This section reports calculated band gap and effective hole mass for 13 crystals that contain selenium. All values come from vdW-DF-cx calculations carried out in SIESTA.

| crystal | structure | band gap (eV) | hole mass (mₑ) |
|---|---|---|---|
| Cd2TeSe | Cm | 0.576 | 0.2 |
| Zn3Cd3Te2Se2S2 | Pc | 0.783 | 0.2 |
| Cd6TeSe2S3 | P31m | 0.593 | 0.2 |
| Zn6Te5Se | P3m1 | 0.954 | 0.2 |
| ZnCdSeS | R3m | 1.230 | 0.3 |
| Zn6Se5S | P3m1 | 1.413 | 0.3 |
| Zn5TeSeS3 | C222 | 1.361 | 0.4 |
| Zn5TeSeS3 | C222_1 | 1.382 | 0.4 |
| Ge2SeS | P2_1/m | 0.869 | 0.4 |
| Na10In2Se3S5 | P1 | 1.789 | 0.6 |
| Mo2SeS3 | P3m1 | 0.742 | 0.8 |
| AlAgSeS | I2_12_12_1 | 1.621 | 1.0 |
| Se2C | Pnma | 2.197 | 1.3 |

Taken as a whole, the table suggests that a larger band gap usually accompanies a larger effective hole mass. One departure from the trend involves Mo2SeS3 and Zn6Se5S. The effective hole mass is 0.8 mₑ for Mo2SeS3 and 0.3 mₑ for Zn6Se5S, whereas the band gap is 0.742 eV and 1.413 eV respectively, so the band gap of Mo2SeS3 is smaller despite its larger effective hole mass. The 4 crystals that contain cadmium have a mean band gap of 0.795 eV, against 1.370 eV for the rest.